Here are 11 point defects in crystals that contain zinc. For each I give the outward shift of the neighbours and defect formation energy as I calculated them at the SevenNet-l3i5 level with SevenNet.

| crystal | crystal structure | defect | mean outward shift of neighbours (Å) | defect formation energy (eV) |
|---|---|---|---|---|
| Mg3Zn3CdHg5S12 | P31m | Hg vacancy (site 2 of 3), cell of 23 atoms | -0.155 | 2.0 |
| MgZnO2 | P3m1 | Zn vacancy, +1.5% biaxial strain in the (0001) plane, cell of 35 atoms | 0.242 | 5.5 |
| Mg2Zn3CdO6 | Cm | Cd-on-Mg antisite (site 1 of 2), cell of 24 atoms | 0.172 | 3.5 |
| TiZnO3 | R-3 | Ti vacancy, cell of 39 atoms | 0.289 | 13.4 |
| ZnS | P6_3mc | Zn vacancy (site 2 of 2), cell of 31 atoms | -0.108 | 3.8 |
| ScZnInO4 | R3m | In-on-Sc antisite, +3% biaxial strain in the (0001) plane, cell of 28 atoms | 0.047 | 4.8 |
| ZnBe4Cu | F-43m | Cu-on-Zn antisite, cell of 48 atoms | -0.032 | -0.7 |
| Mg2Zn3O5 | R3m | Mg vacancy (site 1 of 2), cell of 29 atoms | 0.309 | 7.8 |
| Cu2ZnSnS4 | I-42m | Zn vacancy, cell of 31 atoms | -0.086 | 2.1 |
| MgZn4O5 | R3m | O vacancy (site 3 of 5), cell of 29 atoms | -0.153 | 4.5 |
| Zn3Te2Se | Cmc2_1 | Te vacancy (site 2 of 2), cell of 23 atoms | 0.025 | 2.7 |

I get the largest outward shift of the neighbours for the Mg vacancy in Mg2Zn3O5 (0.309 Å) and the smallest outward shift of the neighbours for the Hg vacancy in Mg3Zn3CdHg5S12 (-0.155 Å). Where the outward shift of the neighbours is larger, the defect formation energy is mostly higher as well. One case that goes against this is the Cu-on-Zn antisite in ZnBe4Cu and the O vacancy in MgZn4O5: the Cu-on-Zn antisite in ZnBe4Cu has the larger outward shift of the neighbours of the two (-0.032 Å against -0.153 Å), yet its defect formation energy of -0.7 eV is lower than the 4.5 eV of the O vacancy in MgZn4O5. If I take only the 3 crystals that contain sulfur, the outward shift of the neighbours averages -0.116 Å. The others average 0.112 Å.

I treated the defects as neutral and took the pure elements as the source and sink of exchanged atoms.